Computed minimum optical phonon frequency and mean nearest-neighbour distance for crystals of three elements

Using ABINIT at the PBEsol level, we calculated the minimum optical phonon frequency and mean nearest-neighbour distance of 13 crystals of three elements. The table summarizes the results. The column of mean atomic mass is derived from the formula alone.

\begin{tabular}{lrrr}
\hline
crystal & min. optical phonon at Γ (cm⁻¹) & mean atomic mass (u) & mean nearest-neighbour distance (Å) \\
\hline
KAsS2 (R-3m) & 47 & 45 & 2.72 \\
Ti2RuMo (Heusler) & 184 & 73 & 2.67 \\
AlRu2Mo (Heusler) & 150 & 81 & 2.62 \\
LiAgS (half-Heusler) & 151 & 49 & 2.56 \\
Bi2SeO2 (I4/mmm) & 54 & 106 & 2.51 \\
InCuSe2 (P-4m2) & 50 & 84 & 2.45 \\
HfPbO3 (cubic perovskite) & -112 & 87 & 2.22 \\
Rb2PtC2 (P-3m1) & 38 & 78 & 2.16 \\
PbTiO3 (cubic perovskite) & -152 & 61 & 2.12 \\
K2PdC2 (P-3m1) & 53 & 42 & 2.10 \\
Al2PN (P3m1) & 144 & 25 & 2.02 \\
YAlO3 (cubic perovskite) & -82 & 33 & 1.99 \\
InBN2 (P-4m2) & 246 & 38 & 1.78 \\
\hline
\end{tabular}

- The minimum optical phonon frequency spans from -152 cm⁻¹ for PbTiO3 to 246 cm⁻¹ for InBN2.
- The mean atomic mass and the minimum optical phonon frequency show no clear relation in this table.
- The 4 crystals that contain oxygen have a mean minimum optical phonon frequency of -73 cm⁻¹, the others one of 118 cm⁻¹.

The table reports imaginary phonon frequencies as negative numbers. A structure with such a frequency is not stable in the form considered.